Below are 16 crystals that contain aluminium with their minimum direct gap and effective hole mass, each calculated with vdW-DF-cx using SIESTA 5.4.2. Structure relaxation had been done separately, with PBEsol.

```
crystal      structure  minimum direct gap (eV)  hole mass (mₑ)
Al4GeO8           C2/m                    3.810             4.8
HfAl2SnO6           R3                    3.007             1.3
Al2S3               Cc                    2.946             1.4
Al2SiSnO6           R3                    2.360             1.8
Al2AsP             R3m                    2.229             0.3
Al2Se3              Cc                    1.993             1.1
Al2AsP          Pmn2_1                    1.634             0.4
Sc4AlInN6           Cm                    1.382             0.6
Al3GaS6            R-3                    1.344             0.7
InAlN2            P3m1                    1.091             0.4
AlGa2In3P6        P31m                    1.077             0.2
AlIn4P5            R3m                    1.067             0.2
GaAlSb2          I-42d                    0.784             0.1
AlGa2In3N6        P31m                    0.661             0.3
Al4GaIn7N12       P3m1                    0.597             0.2
AlIn4As3P2       I-4m2                    0.502             0.1
```

If you sort the crystals by effective hole mass, the minimum direct gap mostly increases along with it, though a few crystals break the pattern. Compare Al3GaS6 and Al2AsP (R3m). The effective hole mass is larger for Al3GaS6 (0.7 mₑ against 0.3 mₑ), but the minimum direct gap of Al3GaS6 is smaller (1.344 eV against 2.229 eV), contrary to the trend. Averaged over the 3 crystals that contain oxygen, the effective hole mass is 2.6 mₑ. For the rest of the table it is 0.5 mₑ.